The following table gives calculated values for the band gap, surface energy and ionisation energy of 10 films that contain tin. All values come from r2SCAN calculations performed in GPAW.

```
crystal	crystal structure	film	band gap (eV)	surface energy (J/m²)	ionisation energy (eV)
SnO2(100)	Pbcn	7.1 Å	1.86	1.9	8.302
HfSnO4(010)	Pnc2	4.9 Å	2.84	2.0	7.953
SnS2(110)	I-42d	9.7 Å	1.96	0.6	6.780
Cs2SnBr6(111)	Fm-3m	18.7 Å	1.95	0.1	6.552
Sn3N4(0001)	P6_3/m	3.4 Å	1.55	1.0	6.282
BaAg2SnS4(010)	I222	3.6 Å	2.38	0.3	6.031
ZnSnAsP(010)	Cc	8.1 Å	0.82	0.7	5.253
Sn3TeSe2(100)	Immm	8.7 Å	0.61	0.2	4.482
HfNiSn(110)	half-Heusler	4.3 Å	0.48	1.9	4.269
SrAlSnH(11-20)	P3m1	6.7 Å	0.24	0.8	4.053
```

A larger band gap is usually accompanied by a higher ionisation energy in this table. Not every pair follows the trend. BaAg2SnS4(010), whose band gap is larger than that of SnO2(100) (2.38 eV versus 1.86 eV), has an ionisation energy of 6.031 eV, which is lower than the 8.302 eV found for SnO2(100). At the upper end of the range of band gaps stands HfSnO4(010) with 2.84 eV, and at the lower end SrAlSnH(11-20) with 0.24 eV.